**Computed work function, net spin moment per atom, density of states near the Fermi level and mean nearest-neighbour distance for a set of films with (010) faces**

For 7 films with (010) faces, the work function, net spin moment per atom, density of states near the Fermi level and mean nearest-neighbour distance were calculated with PBEsol in GPAW 26.7.0. The results follow.

| crystal | crystal structure | film | work function (eV) | net moment per atom (μB) | DOS within 0.2 eV of the Fermi level (states/eV per atom) | mean nearest-neighbour distance (Å) |
|---|---|---|---|---|---|---|
| TaWMo3C5(010) | – | 14 Å, Ta at the surface | 4.4 | 0.079 | 0.32 | 2.15 |
| VWMo3C5(010) | – | 14 Å, V at the surface | 4.2 | 0.091 | 0.35 | 2.12 |
| FeNiB2(010) | P2_1/m | 6.0 Å | 5.2 | 0.132 | 0.61 | 1.92 |
| Fe3Co2Ni5B10(010) | – | 7 Å, Co at the surface | 5.1 | 0.160 | 0.55 | 1.92 |
| CrPbO4(010) | Cmmm | 13.4 Å | 5.9 | 0.321 | 0.42 | 1.95 |
| Nb5Mn3Fe2(010) | – | 11 Å, Fe at the surface | 4.3 | 0.359 | 1.02 | 2.53 |
| Fe2SiGe(010) | Pmn2_1 | 5.5 Å | 4.8 | 0.966 | 0.76 | 2.37 |

The net spin moment per atom ranges from 0.079 μB for TaWMo3C5(010) to 0.966 μB for Fe2SiGe(010). Crystals with a higher density of states near the Fermi level tend to have a larger net spin moment per atom as well. Compare FeNiB2(010) and CrPbO4(010). The density of states near the Fermi level is higher for FeNiB2(010) (0.61 states/eV per atom) than for CrPbO4(010) (0.42 states/eV per atom), while the net spin moment per atom is smaller for FeNiB2(010) (0.132 μB) than for CrPbO4(010) (0.321 μB).